Calculated density and volume per atom of crystals of four elements

Calculations with MACE-MPA-0 in MACE yield the density and volume per atom of the 19 crystals of four elements in the table. No calculation is needed for the mean atomic mass, which follows from the formula.

| crystal | structure | mean atomic mass (u) | density (g/cm³) | volume per atom (Å³) |
|---|---|---|---|---|
| Hf2CrCN2 | I4/mmm | 74.83 | 11.5 | 10.76 |
| Zr2Hf4CN5 | Cm | 81.54 | 11.3 | 11.93 |
| NiCu7Ag2Pt2 | Pmmm | 92.45 | 11.3 | 13.56 |
| LaTaPb2O6 | R-3 | 83.03 | 8.6 | 15.98 |
| LuTa2AlO8 | P2 | 57.65 | 8.3 | 11.55 |
| Ba2TaPbO6 | P4/mmm | 75.88 | 7.8 | 16.16 |
| BaCoNiAs2 | I-4m2 | 80.96 | 6.7 | 20.21 |
| Ba4SnPbO8 | P2/m | 71.66 | 6.6 | 18.15 |
| Zr2ZnPbO6 | P4/mmm | 55.10 | 6.3 | 14.50 |
| La4MnFe3Si4 | P-4m2 | 74.20 | 6.2 | 19.81 |
| Ba2TiNbO6 | P4/mmm | 51.14 | 6.2 | 13.79 |
| Sn8Sb4Br3Cl | R-3m | 106.99 | 5.6 | 31.74 |
| Y4AsClO4 | P2/m | 53.00 | 5.0 | 17.62 |
| NbAlCN | P3m1 | 36.48 | 4.7 | 12.85 |
| VMn2AlO6 | R3 | 28.38 | 4.5 | 10.45 |
| BaTiS2O | P4/mmm | 53.06 | 4.5 | 19.60 |
| Al3Ga2As3P2 | R3m | 50.71 | 3.8 | 22.36 |
| Ca2SeSO6 | Pmn2_1 | 28.72 | 3.3 | 14.65 |
| MgBeGe2P4 | I-4 | 37.81 | 3.1 | 19.98 |

On the whole, the density rises with the mean atomic mass, though not in every case. An exception is Sn8Sb4Br3Cl: its mean atomic mass is higher than that of LuTa2AlO8 (106.99 u against 57.65 u), yet its density is lower (5.6 g/cm³ against 8.3 g/cm³). With a volume per atom of 31.74 Å³ against 11.55 Å³, the atoms of Sn8Sb4Br3Cl occupy more room than those of LuTa2AlO8, and this more than offsets their greater mass, making Sn8Sb4Br3Cl the less dense crystal. Among the crystals, 3 contain carbon. Their mean density is 9.2 g/cm³, that of the others 6.1 g/cm³. Nearly equal in mean atomic mass (74.83 u and 74.20 u), Hf2CrCN2 and La4MnFe3Si4 differ clearly in density (11.5 g/cm³ and 6.2 g/cm³).